# Mean nearest-neighbour distance and effective hole mass of crystals that contain gallium

Calculations with PBEsol, run in VASP, provide the mean nearest-neighbour distance and effective hole mass of the 8 crystals that contain gallium in the table below.

| crystal | mean nearest-neighbour distance (Å) | hole mass (mₑ) |
|---|---|---|
| Al2GaIn2As5 (Cm) | 2.4859 | 0.100 |
| Al3GaSb2As2 (Pmm2) | 2.5271 | 0.142 |
| Al3Ga2Sb2As3 (Cm) | 2.4939 | 0.153 |
| ScGaAs2 (P3m1) | 2.5129 | 0.192 |
| Al2GaIn5P8 (Fmm2) | 2.4286 | 0.204 |
| GaAg2BiS4 (I-42m) | 2.3940 | 0.633 |
| Al3Ga5Te2Se2S4 (P1) | 2.3611 | 0.800 |
| LaAl2GaO6 (R3) | 1.9583 | 2.056 |

As a rule, the effective hole mass is smaller where the mean nearest-neighbour distance is larger. The tendency does not hold for ScGaAs2 and Al2GaIn2As5. Although ScGaAs2 has a larger mean nearest-neighbour distance (2.5129 Å against 2.4859 Å), its effective hole mass is larger than that of Al2GaIn2As5 (0.192 mₑ against 0.100 mₑ). The mean nearest-neighbour distance ranges from 1.9583 Å for LaAl2GaO6 to 2.5271 Å for Al3GaSb2As2.